In this example we consider 10 point defects in crystals that contain silicon. For each of them the change in volume per atom, distance to the site's neighbours and maximum atomic spin moment were calculated at the PBEsol level using GPAW, and the results are collected in the following table.

| crystal | crystal structure | defect | change in volume (%) | mean distance to neighbours (Å) | max. spin moment of an atom (μB) |
|---|---|---|---|---|---|
| SiO2 | P3_221 | 11.1% B | -3.961 | 1.467 | 0.140 |
| HfSiO4 | F-43m | B-doped, cell of 24 atoms | -3.857 | 1.461 | 0.123 |
| FeSi | P2_13 | 25% P | -0.578 | 2.541 | 0.291 |
| MnFePdSi | F-43m | 25% Pt | 0.326 | 2.534 | 3.089 |
| Si3N4 | P31c | C-doped, cell of 28 atoms | 0.986 | 1.816 | 0.226 |
| Si3Ge3N8 | Pm | 12.5% O | 1.359 | 1.905 | 0.203 |
| SiGe | Pmma | Ta-doped, cell of 32 atoms | 1.432 | 2.508 | 0.467 |
| TiSiC2 | P3m1 | 11.1% Bi | 3.100 | 2.197 | 0.085 |
| SiC | wurtzite | 25% Sb, −0.75% biaxial strain in the (0001) plane | 13.901 | 2.315 | 0.202 |
| SiCO4 | P2_1 | Al-doped, cell of 24 atoms | 15.817 | 1.756 | 0.115 |

The table suggests a connection between maximum atomic spin moment and distance to the site's neighbours. Crystals with a larger maximum atomic spin moment usually show a larger distance to the site's neighbours as well. The tendency does not hold for every pair. Compare SiO2 with 11.1% B and TiSiC2 with 11.1% Bi: SiO2 with 11.1% B has the larger maximum atomic spin moment (0.140 μB against 0.085 μB), while its distance to the site's neighbours is smaller (1.467 Å against 2.197 Å). C-doped Si3N4 and SiC with 25% Sb likewise do not follow the pattern. Of the two, C-doped Si3N4 has the larger maximum atomic spin moment (0.226 μB, compared with 0.202 μB for SiC with 25% Sb). Its distance to the site's neighbours, however, is smaller, with 1.816 Å for C-doped Si3N4 and 2.315 Å for SiC with 25% Sb. Among these crystals, the maximum atomic spin moment is largest for MnFePdSi with 25% Pt and smallest for TiSiC2 with 11.1% Bi, with values of 3.089 μB and 0.085 μB respectively.